This table lists 14 crystals that contain nickel with their mean nearest-neighbour distance, maximum zone-centre phonon frequency without LO shift and density. All values were calculated with PBE in SIESTA.

\begin{tabular}{lrrrr}
\hline
crystal & structure & mean nearest-neighbour distance (Å) & max. phonon at Γ, no LO shift (cm⁻¹) & density (g/cm³) \\
\hline
NiIrSi2 & Pmn2\_1 & 2.37 & 463.14 & 9.41 \\
Al2NiCu & P4/mmm & 2.52 & 350.54 & 5.81 \\
AlCoNi & P3m1 & 2.49 & 342.93 & 6.72 \\
TaAl2Ni & I4/mmm & 2.68 & 314.71 & 8.28 \\
HfNiSi & half-Heusler & 2.50 & 306.96 & 9.11 \\
AlNiCu & half-Heusler & 2.42 & 306.50 & 5.70 \\
Ni2SbAs & P-6m2 & 2.50 & 267.90 & 7.99 \\
HfNiGe & half-Heusler & 2.54 & 261.71 & 10.21 \\
FeCoNiPt & Pmmm & 2.59 & 238.68 & 12.21 \\
NiRu & P4/mmm & 2.60 & 231.30 & 10.69 \\
FeNiPdPt & Pmmm & 2.66 & 229.96 & 12.62 \\
GaNi & CsCl type & 2.53 & 226.83 & 8.50 \\
NiPt2Ru & P4/mmm & 2.71 & 202.73 & 16.22 \\
NiPdTeSe & P3m1 & 2.64 & 181.57 & 7.97 \\
\hline
\end{tabular}

Sorting by mean nearest-neighbour distance brings out a trend: the maximum zone-centre phonon frequency without LO shift is mostly lower where the mean nearest-neighbour distance is larger, even if not in every case. Not every pair follows this. TaAl2Ni has a larger mean nearest-neighbour distance than GaNi, 2.68 Å against 2.53 Å, yet its maximum zone-centre phonon frequency without LO shift is higher: 314.71 cm⁻¹ against 226.83 cm⁻¹.

The highest maximum zone-centre phonon frequency without LO shift in the table belongs to NiIrSi2, at 463.14 cm⁻¹, and the lowest to NiPdTeSe, at 181.57 cm⁻¹. Averaged over the 3 crystals that contain platinum, the maximum zone-centre phonon frequency without LO shift is 223.79 cm⁻¹, against 295.83 cm⁻¹ for the rest.